## Log entry: longitudinal speed of sound, density, Debye temperature and bulk modulus of crystals that contain germanium

This entry collects 6 crystals that contain germanium. For each one I list the longitudinal speed of sound, density, Debye temperature and bulk modulus, calculated in SevenNet at the SevenNet-l3i5 level.

| crystal | longitudinal speed of sound (km/s) | density (g/cm³) | elastic Debye temperature (K) | bulk modulus (GPa) |
|---|---|---|---|---|
| Al2Ga2GeO8 (C2/m) | 7.6 | 4.737 | 640.5 | 157.5 |
| HfSiGeSnO8 (Pmmm) | 7.2 | 6.668 | 582.1 | 212.6 |
| Li2ZnGeSe2S2 (Fmm2) | 4.1 | 3.525 | 254.2 | 38.3 |
| Pd2SiGe (Pmn2_1) | 4.6 | 8.169 | 255.9 | 136.6 |
| Sr2SiGeO6 (P4/mmm) | 7.7 | 5.734 | 670.7 | 181.9 |
| LaTaGe2O8 (I-4m2) | 6.2 | 6.328 | 432.1 | 162.1 |

The bulk modulus of HfSiGeSnO8, 212.6 GPa, is the highest bulk modulus here, while that of Li2ZnGeSe2S2, 38.3 GPa, is the lowest bulk modulus. The bulk modulus and the Debye temperature tend to rise together in this table, although a few rows break the pattern. Compare HfSiGeSnO8 and Al2Ga2GeO8. The bulk modulus of HfSiGeSnO8 is higher (212.6 GPa against 157.5 GPa), and still its Debye temperature is lower (582.1 K against 640.5 K). The 3 crystals that contain silicon have a mean bulk modulus of 177.0 GPa, the others one of 119.3 GPa.